Calculated density and minimum direct gap for crystals of three elements

This table gives calculated density and minimum direct gap of 8 crystals of three elements. The calculations were done with vdW-DF in SIESTA 5.4.2.

```
crystal  structure  density (g/cm³)  minimum direct gap (eV)
GaCuO2    P6_3/mmc            5.743                     1.32
BaTiO3        P4mm            5.547                     2.35
SnSiO4          C2            3.389                     2.38
SrTiO3        P4mm            4.805                     2.42
TiGeO3        P4mm            4.016                     2.88
PbTiO3        P4mm            6.869                     2.95
LaAlO3      I4/mcm            6.170                     3.75
Rb2SiF6      Fm-3m            3.397                     7.17
```

Density and minimum direct gap do not appear to be linked in any clear way here. The density ranges from 3.389 g/cm³ for SnSiO4 to 6.869 g/cm³ for PbTiO3. Similar density does not mean similar minimum direct gap: SnSiO4 and Rb2SiF6 have densities of 3.389 g/cm³ and 3.397 g/cm³, yet minimum direct gaps of 2.38 eV and 7.17 eV.